This table contains calculated density, minimum optical phonon frequency and volume per atom for 10 crystals of three elements. Method: vdW-DF-cx. Code: SIESTA 5.4.2.

\begin{tabular}{lrrrr}
\hline
crystal & structure & density (g/cm³) & min. optical phonon at Γ (cm⁻¹) & volume per atom (Å³) \\
\hline
NaCrS2 & R-3m & 3.3 & 166 & 17.7 \\
K2BrCl & R-3m & 2.4 & 88 & 33.8 \\
KMgCl3 & cubic perovskite & 2.3 & 66 & 25.0 \\
Na2MgCd & P6\_3/mmc & 2.8 & 58 & 27.3 \\
Li2CuAs & Heusler & 4.7 & 55 & 13.5 \\
RbCdSb & P4/nmm & 5.3 & 40 & 33.7 \\
NbPBr & P-6m2 & 5.7 & 30 & 19.7 \\
HfW3C2 & P6\_3/mmc & 15.7 & 10 & 13.3 \\
NaTaS3 & R3c & 4.8 & -44 & 20.9 \\
W2MoO9 & Cmmm & 5.5 & -370 & 15.2 \\
\hline
\end{tabular}

The minimum optical phonon frequency is highest for NaCrS2 and lowest for W2MoO9, at 166 cm⁻¹ and -370 cm⁻¹ respectively. The table shows a broad inverse relation between minimum optical phonon frequency and density: a higher minimum optical phonon frequency usually accompanies a lower density. The trend does not hold for NaCrS2 relative to KMgCl3: minimum optical phonon frequency 166 cm⁻¹ against 66 cm⁻¹, density 3.3 g/cm³ against 2.3 g/cm³. The crystal with the higher minimum optical phonon frequency thus has the higher density. The tendency also fails for NbPBr relative to NaTaS3. With a higher minimum optical phonon frequency (30 cm⁻¹ against -44 cm⁻¹), NbPBr has a density of 5.7 g/cm³, which is higher than the 4.8 g/cm³ of NaTaS3.

Phonon frequencies below zero in the table represent imaginary modes. Any such mode shows that the structure in this form is not stable.